Values of electron affinity and band gap for sheets that contain sulfur

For 8 sheets that contain sulfur, the table gives the electron affinity and band gap, all calculated in Quantum ESPRESSO 7.5 at the LDA level. The crystal structures were relaxed with PBE+D3(BJ) before these calculations.

| crystal | form | electron affinity (eV) | band gap (eV) |
|---|---|---|---|
| Al2SeS | single layer | 4.2 | 1.99 |
| Sb2S3 | 2 layers | 4.5 | 1.10 |
| MoS2 | 2 layers | 4.5 | 1.14 |
| InS | parallel, S over S | 5.1 | 1.32 |
| TiS3 | single layer | 5.4 | 0.19 |
| Bi2Se2S | 2 layers | 5.4 | 0.44 |
| ZrS2 | 5 layers | 5.7 | 0.71 |
| GeSnS4 | 2 layers | 5.9 | 0.70 |

On the whole, a larger electron affinity goes along with a smaller band gap in this table. Compare GeSnS4 with TiS3. Although the electron affinity of GeSnS4 is larger (5.9 eV against 5.4 eV), its band gap is larger, at 0.70 eV against 0.19 eV. The largest electron affinity in the table belongs to GeSnS4, at 5.9 eV, and the smallest electron affinity belongs to Al2SeS, at 4.2 eV.